Here we look at 10 crystals that contain beryllium. Their refractive index and minimum direct gap, given in the table, come from calculations with LDA carried out in Quantum ESPRESSO. We start from structures that had already been relaxed with PBEsol. The mean atomic mass is fixed by the formula, so it is not among the calculated results.

```
crystal	mean atomic mass (u)	long-wavelength refractive index	minimum direct gap (eV)
BeO (rock salt)	12.5	1.92	8.8
BeF2 (P6_222)	15.7	1.33	7.9
BeO (wurtzite)	12.5	1.76	7.6
BeO (zinc blende)	12.5	1.76	7.6
BeO (P4_2/mnm)	12.5	1.74	7.2
BeS (zinc blende)	20.5	2.32	5.5
MgBe2N2 (P-3m1)	14.1	2.16	5.2
ZnBe2N2 (P-3m1)	22.3	2.45	3.7
CaBe2N2 (P-3m1)	17.2	2.39	2.8
Be2CdN2 (P-3m1)	31.7	2.74	1.6
```

As a rule, though not without exceptions, a higher refractive index goes together with a smaller minimum direct gap in this table. One exception is BeO (rock salt) compared with BeO (P4_2/mnm). Its refractive index of 1.92 exceeds the 1.74 of BeO (P4_2/mnm), while its minimum direct gap of 8.8 eV is larger than the 7.2 eV of BeO (P4_2/mnm). Among the crystals, 4 contain nitrogen. Their mean refractive index is 2.44, against 1.80 for the others. The refractive index is highest for Be2CdN2, at 2.74, and lowest for BeF2, at 1.33.